Minimum direct gaps of crystals of three elements

For 7 crystals of three elements, minimum direct gaps were calculated with r2SCANh, using VASP 6.6.1. The table gives the results. These calculations used structures already relaxed with r2SCAN. No calculation went into the mean atomic mass. It is taken from the formula.

| crystal | structure | mean atomic mass (u) | minimum direct gap (eV) |
|---|---|---|---|
| Cd4Se3S | P3m1 | 89.83 | 1.7 |
| Cs2SnCl6 | Fm-3m | 66.36 | 4.0 |
| GaAlP2 | I-42d | 39.66 | 2.4 |
| LiMgSb | P6_3mc | 51.00 | 2.4 |
| Rb2SnCl6 | Fm-3m | 55.82 | 3.8 |
| Ga2SeS2 | Imm2 | 56.51 | 1.9 |
| NaSrSb | half-Heusler | 77.46 | 2.5 |

4.0 eV for Cs2SnCl6 is the largest minimum direct gap listed. The smallest is 1.7 eV, for Cd4Se3S. In this table, minimum direct gap and mean atomic mass show no clear relation.